# Longitudinal speed of sound, Young's modulus and Debye temperature: calculated values for crystals that contain niobium

This table gives calculated values of the longitudinal speed of sound, Young's modulus and Debye temperature for 15 crystals that contain niobium, obtained with PBE in the unnamed code.

| crystal | longitudinal speed of sound (km/s) | Young's modulus (GPa) | elastic Debye temperature (K) |
|---|---|---|---|
| NbN (WC type) | 8.6 | 522 | 760.5 |
| TaNb3N4 (C2) | 8.1 | 570 | 728.9 |
| Nb2WCN2 (P3m1) | 7.7 | 541 | 684.0 |
| Ta2Nb3N5 (P-6m2) | 7.6 | 549 | 678.3 |
| Ta2NbC3 (P-3m1) | 7.0 | 516 | 613.4 |
| Ba2ZrNbO6 (P4/mmm) | 6.6 | 225 | 508.8 |
| NbVSi2 (Pmmm) | 6.8 | 199 | 498.8 |
| NbCrW2P2 (P4mm) | 5.7 | 301 | 452.9 |
| NbMo5 (P2/m) | 6.3 | 282 | 436.3 |
| NbVW2 (P2/m) | 5.0 | 208 | 319.6 |
| NbVW2 (Cm) | 5.0 | 200 | 312.5 |
| NbVW2 (C2/m) | 5.0 | 197 | 310.0 |
| NbSbO4 (Pnna) | 4.3 | 59 | 277.6 |
| Li2NbBiO6 (R3) | 4.0 | 53 | 272.2 |
| Ca2NbBiO6 (Amm2) | 4.2 | 36 | 228.9 |

Crystals with a higher Young's modulus tend to have a higher Debye temperature. Compare Ta2Nb3N5 (Young's modulus 549 GPa, Debye temperature 678.3 K) with NbN (Young's modulus 522 GPa, Debye temperature 760.5 K). The Young's modulus is higher for Ta2Nb3N5, but the Debye temperature is lower, contrary to the tendency. In the same way, the Debye temperature of NbCrW2P2 (452.9 K) is lower than that of Ba2ZrNbO6 (508.8 K), even though NbCrW2P2 has the higher Young's modulus of the two (301 GPa and 225 GPa respectively).